### Crystals of space group P-6m2 and their Poisson's ratio, elastic constant C44 and mean nearest-neighbour distance

We calculated Poisson's ratio, elastic constant C44 and mean nearest-neighbour distance for 19 crystals of space group P-6m2 with PET-MAD-S 1.6, using UPET, and put the results in the table below. The calculations say nothing about whether each of these crystals can be made, and some of them exist only on paper.

\begin{tabular}{lrrr}
\hline
crystal & Poisson's ratio & C44 (GPa) & mean nearest-neighbour distance (Å) \\
\hline
Cs4PCl & 0.314 & 8.1 & 3.5320 \\
Tl3Br2Cl & 0.334 & 11.6 & 3.2895 \\
InAg2Sn & 0.429 & 6.3 & 2.9613 \\
BaAlSi & 0.205 & 36.6 & 2.8523 \\
InPd2Sb & 0.417 & 58.7 & 2.7394 \\
KHfPBr2 & 0.384 & 19.6 & 2.7275 \\
ScZn2Te3F & 0.391 & 9.1 & 2.6772 \\
CuPd2Bi & 0.435 & 34.7 & 2.6608 \\
TaMo3As4 & 0.212 & 155.8 & 2.5681 \\
Ti7NbS8 & 0.232 & 106.2 & 2.4868 \\
Ti4InSbC2 & 0.226 & 83.8 & 2.3438 \\
Zr2HfNbN4 & 0.205 & 152.3 & 2.2501 \\
ZrHf2NbN4 & 0.193 & 156.9 & 2.2373 \\
NbVRuC & 0.359 & 32.4 & 2.2336 \\
AlW6SiC4 & 0.306 & 146.3 & 2.2251 \\
Ta4NbN5 & 0.177 & 208.0 & 2.2161 \\
TaW2N3 & 0.321 & 82.6 & 2.1889 \\
Sc2AgGeN4 & 0.382 & 69.6 & 2.0351 \\
HfAlN2F & 0.338 & 35.6 & 1.9227 \\
\hline
\end{tabular}

Crystals with a higher elastic constant C44 mostly have a lower Poisson's ratio. InPd2Sb and Cs4PCl don't follow the trend. The elastic constant C44 of InPd2Sb is 58.7 GPa, that of Cs4PCl 8.1 GPa, yet InPd2Sb has the higher Poisson's ratio: 0.417 against 0.314. The 3 crystals that contain tantalum have a mean elastic constant C44 of 148.8 GPa, the rest 60.5 GPa. The range of elastic constant C44 runs from 6.3 GPa for InAg2Sn up to 208.0 GPa for Ta4NbN5.